**Mean nearest-neighbour distance and electron affinity for films that contain nitrogen**

Listed: mean nearest-neighbour distance and electron affinity of 15 films that contain nitrogen. All values were calculated with PBEsol in GPAW.

```
crystal        crystal structure    film  mean nearest-neighbour distance (Å)  electron affinity (eV)
ZnSiN2(11-20)                R3m   6.1 Å                                1.753                    4.22
ZnSnN2(11-20)               P3m1   6.8 Å                                1.973                    5.09
Si2CN4(100)                 Aea2  11.0 Å                                1.486                    2.89
Sn3N4(0001)               P6_3/m   8.6 Å                                2.007                    5.75
YIn2N3(010)                 Immm   9.6 Å                                2.309                    3.64
AlBN2(11-20)                 R3m   7.1 Å                                1.594                    2.88
Ca2BrN(11-20)               R-3m   3.7 Å                                2.385                    1.84
YNbSN2(11-20)              P-6m2   5.5 Å                                2.101                    4.33
Ge2N2O(110)               Cmc2_1  19.7 Å                                1.798                    4.57
YAl2N3(110)               Cmc2_1  15.0 Å                                1.932                    1.62
LaVN2F2(110)                Imma   8.0 Å                                1.872                    3.97
SiGeN2O(100)                P2_1   4.8 Å                                1.668                    4.25
InN(110)             zinc blende  10.6 Å                                2.117                    4.86
InAlN2(11-20)               P3m1   5.0 Å                                1.906                    4.46
ScBN2(11-20)                P3m1   4.6 Å                                1.630                    1.97
```

The mean nearest-neighbour distance ranges from 1.486 Å for Si2CN4(100) to 2.385 Å for Ca2BrN(11-20). The mean nearest-neighbour distance is of no clear help in judging the electron affinity for these crystals.